Summary of bulk modulus, mean nearest-neighbour distance, shear modulus and Poisson's ratio for crystals with the rock-salt structure

Below are the bulk modulus, mean nearest-neighbour distance, shear modulus and Poisson's ratio of 7 crystals with the rock-salt structure. All values were calculated with r2SCAN+D3(BJ) in GPAW 26.7.0.

```
crystal	bulk modulus (GPa)	mean nearest-neighbour distance (Å)	shear modulus (GPa)	Poisson's ratio
CsCl	15.6	3.470	6.29	0.3227
RbCl	18.5	3.275	8.75	0.2959
KCl	21.8	3.104	11.14	0.2816
HgTe	56.9	3.028	20.37	0.3402
KH	15.6	2.783	11.74	0.1987
CdS	86.8	2.709	40.83	0.2968
NaH	26.2	2.373	23.54	0.1547
```

Of all entries, the mean nearest-neighbour distance was largest for CsCl (3.470 Å) and smallest for NaH (2.373 Å). On the whole, the shear modulus fell as the mean nearest-neighbour distance rose, though not in every case. A counterexample was HgTe compared with KH. Its mean nearest-neighbour distance of 3.028 Å exceeded the 2.783 Å of KH, but its shear modulus of 20.37 GPa was higher than the 11.74 GPa of KH. The mean nearest-neighbour distance increased steadily along KCl 3.104 Å, RbCl 3.275 Å, CsCl 3.470 Å, where only one element changed down its group.